Net spin moment per atom and density of states near the Fermi level of films with (110) faces

Here we look at 14 films with (110) faces. Their net spin moment per atom and density of states near the Fermi level were calculated with r2SCAN in VASP 6.6.1 and are given in the table. The geometries were not relaxed in this step, but earlier with PBEsol.

\begin{tabular}{lrrrr}
\hline
crystal & crystal structure & film & net moment per atom (μB) & DOS within 0.2 eV of the Fermi level (states/eV per atom) \\
\hline
Fe2CoNi(110) & Pmmm & 6.1 Å & 2.04 & 0.97 \\
MnFeNi(110) & Pmmm & 8.0 Å & 2.25 & 0.91 \\
Fe(110) & bcc & 5.9 Å & 2.74 & 0.91 \\
Co4Rh(110) & I4/m & 7.9 Å & 1.72 & 0.84 \\
TiAu(110) & – & 7 Å, Au at the surface & 0.55 & 0.84 \\
Co2Ni(110) & I4/mmm & 3.4 Å & 1.56 & 0.80 \\
NiCu(110) & C2/m & 9.5 Å & 0.26 & 0.79 \\
FeCoNi2(110) & Pmmm & 6.0 Å & 1.56 & 0.72 \\
MnFe2Ni3(110) & Pmmm & 4.0 Å & 2.00 & 0.71 \\
AlFe3(110) & Fm-3m & 6.0 Å & 1.89 & 0.65 \\
Fe5Co3Ru2(110) & – & 10 Å, Ru at the surface & 2.21 & 0.61 \\
FeRh(110) & – & 8 Å, Fe at the surface & 2.17 & 0.54 \\
MnRh2Ge(110) & Heusler & 8.5 Å & 1.16 & 0.46 \\
Mn2CoPd(110) & P4/mmm & 8.3 Å & 2.42 & 0.41 \\
\hline
\end{tabular}

Knowing the net spin moment per atom of a crystal here tells us little about its density of states near the Fermi level. The net spin moment per atom spans from 0.26 μB for NiCu(110) to 2.74 μB for Fe(110).